Young's modulus, effective hole mass, linear thermal expansion coefficient at 300 K and Grüneisen parameter of crystals of space group P-43m that contain tin

Listed below are 10 crystals of space group P-43m that contain tin together with their Young's modulus, effective hole mass, linear thermal expansion coefficient at 300 K and Grüneisen parameter. These values were obtained from calculations with PBEsol performed in VASP.

| crystal | Young's modulus (GPa) | hole mass (mₑ) | linear thermal expansion at 300 K (×10⁻⁶/K) | Grüneisen parameter at 300 K |
|---|---|---|---|---|
| ZrTi3Ni4Sn4 | 189 | 0.85 | 8.44 | 1.562 |
| HfTi3Ni4Sn4 | 192 | 0.84 | 8.37 | 1.559 |
| Zr3TiNi4Sn4 | 195 | 0.69 | 8.24 | 1.568 |
| Hf3TiNi4Sn4 | 204 | 0.65 | 8.09 | 1.564 |
| Zr3HfNi4Sn4 | 202 | 0.60 | 8.02 | 1.563 |
| ZrHf3Ni4Sn4 | 208 | 0.57 | 7.94 | 1.562 |
| Hf4Ni4GeSn3 | 215 | 0.54 | 7.93 | 1.566 |
| Hf4Ni4Ge3Sn | 223 | 0.53 | 7.79 | 1.543 |
| SiSn3C4 | 250 | 0.50 | 3.70 | 0.848 |
| Si3SnC4 | 354 | 0.60 | 2.84 | 0.774 |

The effective hole mass and the linear thermal expansion coefficient at 300 K tended to rise together: where the effective hole mass was larger, the linear thermal expansion coefficient at 300 K was usually larger as well. An exception to this tendency was Si3SnC4: its effective hole mass was larger than that of Hf4Ni4GeSn3 (0.60 mₑ against 0.54 mₑ), yet its linear thermal expansion coefficient at 300 K was smaller (2.84 ×10⁻⁶/K against 7.93 ×10⁻⁶/K).

Separating the 4 crystals that contain titanium from the others gave a mean effective hole mass of 0.76 mₑ for the former and 0.56 mₑ for the latter. The largest effective hole mass in the table was found for ZrTi3Ni4Sn4 (0.85 mₑ), the smallest for SiSn3C4 (0.50 mₑ).